Results for crystals that contain nickel, net spin moment per atom and volume per atom

What follows is a table of net spin moment per atom and volume per atom for 18 crystals that contain nickel, computed with rVV10 in the unnamed plane-wave code. Keep in mind that the mean atomic mass is simply worked out from the formula.

```
crystal            net moment per atom (μB)  volume per atom (Å³)  mean atomic mass (u)
MnNiBr2Cl2 (C2/m)                      1.17                  23.6                    57
FeNiI4 (P2_1/m)                        1.00                  30.8                   104
NiO (rock salt)                        0.93                   9.6                    37
FeNi2Br5Cl (P3m1)                      0.89                  23.5                    68
NiBr2 (R-3m)                           0.67                  23.9                    73
FeNiH4O4 (P2/m)                        0.60                   8.2                    18
NiCl2 (P4/mmm)                         0.40                  23.7                    43
NiH2O2 (P-3m1)                         0.40                   7.9                    19
CdNiCl4 (C2/m)                         0.33                  22.5                    52
NiCuH4O4 (P-1)                         0.30                   8.1                    19
In2NiO4 (spinel)                       0.29                  13.2                    50
NiIClO8 (R3)                           0.18                  14.2                    32
VNi3Te8 (C2/m)                         0.15                  25.1                   104
NiPS4 (C2/m)                           0.15                  19.5                    36
VNiP2S6 (C2)                           0.10                  19.3                    36
NiI2 (C2/m)                            0.00                  29.6                   104
NiH2O2 (C2/m)                          0.00                   7.9                    19
NiPS3 (C2/m)                           0.00                  18.9                    37
```

In general, a higher mean atomic mass comes with a larger volume per atom in this table. Compare In2NiO4 with NiPS4: In2NiO4 has the higher mean atomic mass, 50 u against 36 u, while its volume per atom of 13.2 Å³ is smaller than the 19.5 Å³ of NiPS4. Splitting the table, the 7 crystals that contain oxygen average 9.9 Å³ in volume per atom, and the others 23.7 Å³.